The table below lists the distance to the site's neighbours and density of states near the Fermi level of 10 point defects in crystals that contain platinum, as calculated with PBEsol in the unnamed code.

| crystal | crystal structure | defect | mean distance to neighbours (Å) | DOS within 0.4 eV of the Fermi level (states/eV per atom) |
|---|---|---|---|---|
| Pt | fcc | Mo-doped, cell of 27 atoms | 2.7309 | 1.3 |
| Pt3Rh | P4/mmm | Pd-doped, +2.4% biaxial strain in the (001) plane, cell of 32 atoms | 2.7616 | 1.6 |
| Ti3PtSi4 | Pm | Ta-doped, cell of 32 atoms | 2.6424 | 0.6 |
| CoPtO2 | R-3m | F-doped, cell of 28 atoms | 2.0081 | 0.4 |
| ThLaPt4Si4 | Cmmm | Al-doped, cell of 30 atoms | 2.5276 | 0.5 |
| Al3Pt2 | P-3m1 | Zn-doped, cell of 45 atoms | 2.7958 | 0.2 |
| Co13Pt3 | P-6m2 | Ga-doped, cell of 48 atoms | 2.5446 | 1.0 |
| CoPtSiGe | Pmc2_1 | Ga-doped, cell of 32 atoms | 2.6274 | 0.3 |
| BaPtSi3 | I4mm | Au-doped, cell of 25 atoms | 2.5598 | 0.3 |
| Pt5Rh3 | I4/mmm | 5% Zn | 2.7055 | 1.5 |

The table offers no clear connection between the distance to the site's neighbours of a crystal and its density of states near the Fermi level. The mean distance to the site's neighbours is 2.3934 Å among the 3 crystals that contain cobalt and 2.6748 Å among those that do not.

With a distance to the site's neighbours of 2.5446 Å, Ga-doped Co13Pt3 closely matches Au-doped BaPtSi3 (2.5598 Å), but the density of states near the Fermi level of Ga-doped Co13Pt3, 1.0 states/eV per atom, is clearly distinct from the 0.3 states/eV per atom of Au-doped BaPtSi3. Within this set, the largest distance to the site's neighbours belongs to Zn-doped Al3Pt2 (2.7958 Å), while the smallest distance to the site's neighbours is found for F-doped CoPtO2 (2.0081 Å).